# Computed gap between filled and empty levels and substitution energy for nitrogen-doped crystals that contain oxygen

The 11 nitrogen-doped crystals that contain oxygen in the table below were treated with PBEsol in VASP 6.6.1, and their calculated gap between filled and empty levels and substitution energy are listed.

| crystal | crystal structure | defect | gap between filled and empty levels (eV) | substitution energy (eV) |
|---|---|---|---|---|
| ScAlCO | R-3m | N-doped, cell of 32 atoms | 0.00 | -2.238 |
| Cu2O | Pn-3m | N-doped, cell of 24 atoms | 0.00 | 2.332 |
| SiSn3O8 | Cmmm | N-doped, cell of 24 atoms | 0.96 | 4.341 |
| MgZn3O4 | P3m1 | N-doped, cell of 32 atoms | 0.00 | 4.392 |
| SiO2 | rutile | N-doped, cell of 24 atoms | 0.56 | 4.623 |
| Ta2O5 | Pbam | N-doped, cell of 28 atoms | 1.04 | 4.889 |
| TiO2 | P4_2/mnm | N-doped, −1.2% biaxial strain in the (001) plane, cell of 24 atoms | 0.33 | 5.019 |
| HfTiO4 | P2_1/m | N-doped, cell of 48 atoms | 0.78 | 5.110 |
| ZrO2 | P4_2/nmc | N-doped, cell of 24 atoms | 0.17 | 5.542 |
| HfO2 | P4_2/nmc | N-doped, cell of 24 atoms | 0.17 | 5.593 |
| SrLaAlO4 | I4mm | N-doped, cell of 35 atoms | 0.00 | 5.622 |

N-doped SrLaAlO4 shows the highest substitution energy (5.622 eV) and N-doped ScAlCO the lowest (-2.238 eV). The substitution energy gives no useful indication of the gap between filled and empty levels for the crystals listed here. A similar substitution energy does not imply a similar gap between filled and empty levels: N-doped TiO2 and N-doped HfTiO4, at 5.019 eV and 5.110 eV, have gaps between filled and empty levels of 0.33 eV and 0.78 eV respectively.